Calculated maximum atomic spin moment and gap between filled and empty levels of point defects in crystals that contain sulfur

The table below lists 7 point defects in crystals that contain sulfur with their maximum atomic spin moment and gap between filled and empty levels. All values were calculated with B3LYP in VASP. Structure relaxation was done beforehand, using PBEsol.

| crystal | crystal structure | defect | max. spin moment of an atom (μB) | gap between filled and empty levels (eV) |
|---|---|---|---|---|
| Cd2TeS | P3m1 | Mn-doped, +3% biaxial strain in the (0001) plane, cell of 36 atoms | 4.43 | 1.47 |
| CrCuS2 | R3m | S-on-Cu antisite, +3% biaxial strain in the (0001) plane, cell of 28 atoms | 3.05 | 1.29 |
| Be4CdSe2S3 | R3m | Be-on-S antisite (site 1 of 3), cell of 40 atoms | 0.43 | 1.34 |
| Zn2SeS | P3m1 | Zn vacancy (next to 3 S and 1 Se), +3% biaxial strain in the (0001) plane, cell of 35 atoms | 0.22 | 0.55 |
| CdHgS2 | P3m1 | P-doped, cell of 36 atoms | 0.12 | 0.61 |
| MgCdSeS | P3m1 | Sb-doped, cell of 36 atoms | 0.03 | 0.25 |
| CsLaS2 | R-3m | S vacancy, +2% biaxial strain in the (0001) plane, cell of 27 atoms | 0.00 | 0.61 |

Crystals with a larger gap between filled and empty levels tend to have a larger maximum atomic spin moment as well, though not in every case. Compare the S vacancy in CsLaS2 with the Zn vacancy in Zn2SeS: the S vacancy in CsLaS2 has a larger gap between filled and empty levels (0.61 eV versus 0.55 eV), and still its maximum atomic spin moment of 0.00 μB is smaller than the 0.22 μB of the Zn vacancy in Zn2SeS.